# Table of ionisation energy, minimum direct gap and electron affinity for films with (100) faces

This memo reports ionisation energy, minimum direct gap and electron affinity for 6 films with (100) faces. All values come from SCAN calculations in VASP. These calculations use structures previously relaxed with PBEsol.

```
crystal	crystal structure	film	ionisation energy (eV)	minimum direct gap (eV)	electron affinity (eV)
GaPO4(100)	I-4	9.9 Å	8.90	3.7	5.17
SiGeSn2O8(100)	Cmm2	9.6 Å	7.33	1.4	6.06
NbNO(100)	I4_1md	5.9 Å	6.48	1.6	4.90
Ga3Sb2As(100)	I-4m2	8.5 Å	4.67	0.5	4.16
AlIn4As3P2(100)	C2	14.0 Å	4.61	1.2	3.49
LiBeAs(100)	P4/nmm	3.7 Å	4.06	1.8	2.28
```

The ionisation energy ranges from 4.06 eV for LiBeAs(100) up to 8.90 eV for GaPO4(100). In general, where the electron affinity is larger, the ionisation energy is higher too. SiGeSn2O8(100) and GaPO4(100) go the other way. SiGeSn2O8(100) has the larger electron affinity, 6.06 eV against 5.17 eV, and still its ionisation energy is lower, 7.33 eV against 8.90 eV. For the 3 crystals that contain oxygen, the ionisation energy averages 7.57 eV. The rest average 4.45 eV.